Calculated values of density and mean nearest-neighbour distance for 11 crystals of space group P-4m2 are collected in the table. The calculations used PET-OMat-S in UPET 0.3.1. Only the formula is needed for the mean atomic mass, so this column is not a calculated result. As with any calculation of this kind, there is no indication of whether all these crystals can be made. Some exist only on paper.

```
crystal,density (g/cm³),mean atomic mass (u),mean nearest-neighbour distance (Å)
GeSn2Pb,6.1,129,2.79
MgMnS2,2.6,36,2.44
AlAgSe2,4.8,73,2.50
In2AsN,6.0,80,2.36
TaSiGe2,6.3,89,2.45
AlInB2Sb4,5.3,81,2.47
Mg2Co3Cu3C2,6.4,44,2.07
ZrHf2NbO8,8.2,56,2.07
Be2SeS,3.4,32,2.16
GaBSb2,5.6,81,2.44
Zr2NiPdSn2,7.9,97,2.69
```

In most cases, the mean nearest-neighbour distance is larger where the mean atomic mass is higher. Against the trend, the mean nearest-neighbour distance of GaBSb2 (2.44 Å) is smaller than that of AlAgSe2 (2.50 Å), even though the mean atomic mass of GaBSb2 is higher, 81 u against 73 u. Comparing ZrHf2NbO8 with MgMnS2 gives a further exception: the mean atomic mass is higher for ZrHf2NbO8 (56 u) than for MgMnS2 (36 u), but the mean nearest-neighbour distance is smaller for ZrHf2NbO8 (2.07 Å) than for MgMnS2 (2.44 Å).